**Crystals of space group P4/mmm: density, density of states near the Fermi level and formation energy**

For 6 crystals of space group P4/mmm, density, density of states near the Fermi level and formation energy were calculated with LDA, using VASP 6.6.1. The results are collected below. The mean atomic mass needs no calculation, since it follows from each formula.

| crystal | density (g/cm³) | mean atomic mass (u) | DOS within 0.2 eV of the Fermi level (states/eV per atom) | formation energy (eV/atom) |
|---|---|---|---|---|
| ZnAg | 9.834 | 87 | 0.24 | -0.064 |
| TiTaGe2 | 9.981 | 94 | 0.76 | -0.238 |
| Fe2Pd4SiGe | 10.113 | 80 | 1.05 | -0.235 |
| Ta3Co2Cu | 14.695 | 121 | 0.94 | -0.071 |
| NbZnAu6 | 16.831 | 168 | 0.47 | -0.026 |
| Re5Mo3 | 17.143 | 152 | 0.88 | 0.165 |

Re5Mo3 and TiTaGe2 mark the two ends of the range in formation energy, with 0.165 eV/atom and -0.238 eV/atom. Crystals with higher mean atomic masses mostly have higher formation energies as well. Compare TiTaGe2 and ZnAg. With 94 u, the mean atomic mass of TiTaGe2 is higher than the 87 u of ZnAg, yet its formation energy, -0.238 eV/atom, is lower than -0.064 eV/atom.